# Computed longitudinal speed of sound, elastic constant C33 and elastic constant C44 for a set of crystals of space group P-6m2

Calculated values of longitudinal speed of sound, elastic constant C33 and elastic constant C44 are given for 12 crystals of space group P-6m2. All calculations were carried out in SevenNet at the SevenNet-0 level.

| crystal | longitudinal speed of sound (km/s) | C33 (GPa) | C44 (GPa) |
|---|---|---|---|
| In3Cu5 | 3.735 | 137 | 10.72 |
| AlGaIn2S6 | 4.948 | 108 | 30.45 |
| TiTaCN | 6.220 | 581 | 47.39 |
| Ta2W3C5 | 5.791 | 664 | 103.20 |
| TaWCN | 5.586 | 633 | 61.50 |
| Cu7Ag | 4.534 | 220 | 5.86 |
| Na6BiAs | 2.868 | 33 | 6.45 |
| ZnSiN2 | 7.279 | 258 | 136.90 |
| Co3Ag5Ru2 | 4.266 | 178 | 20.94 |
| NbPt6Mo | 4.152 | 322 | 48.20 |
| Hf2V | 3.393 | 164 | 15.77 |
| RbCaCO3F | 5.056 | 93 | 19.63 |

The lowest longitudinal speed of sound was calculated for Na6BiAs, 2.868 km/s, whereas ZnSiN2 reaches the highest longitudinal speed of sound in the set, 7.279 km/s. The elastic constants C44 roughly follow the longitudinal speeds of sound, with the higher elastic constants C44 found mostly among the crystals of higher longitudinal speed of sound. This does not hold for RbCaCO3F compared with NbPt6Mo. With a higher longitudinal speed of sound, 5.056 km/s versus 4.152 km/s, RbCaCO3F nonetheless has a lower elastic constant C44, 19.63 GPa versus 48.20 GPa.